## Computed work function, density of states near the Fermi level, mean nearest-neighbour distance and surface energy for a set of films that contain zirconium

Using the unnamed code at the r2SCAN+SOC level, we calculated the work function, density of states near the Fermi level, mean nearest-neighbour distance and surface energy of 6 films that contain zirconium. The results are tabulated below.

```
crystal        crystal structure    film  work function (eV)  DOS within 0.2 eV of the Fermi level (states/eV per atom)  mean nearest-neighbour distance (Å)  surface energy (J/m²)
ZrN(001)               rock salt   4.6 Å                2.59                                                       0.46                                 2.22                  1.584
Zr2S(11-20)            CdI2 type   7.0 Å                3.31                                                       0.91                                 2.53                  1.750
ZrHfC2(110)               P4/mmm   7.0 Å                3.73                                                       0.15                                 2.27                  1.821
Zr2TaGe2(100)             P4/mbm   6.9 Å                3.77                                                       0.90                                 2.69                  2.458
Zr2WSi2(100)              P4/mbm  10.0 Å                3.89                                                       0.71                                 2.58                  2.663
ZrB2(10-11)               P6/mmm  12.9 Å                4.10                                                       0.20                                 2.03                  2.941
```

Sorting by work function reproduces the order by surface energy exactly. The largest work function in the table belongs to ZrB2(10-11), at 4.10 eV, and the smallest to ZrN(001), at 2.59 eV.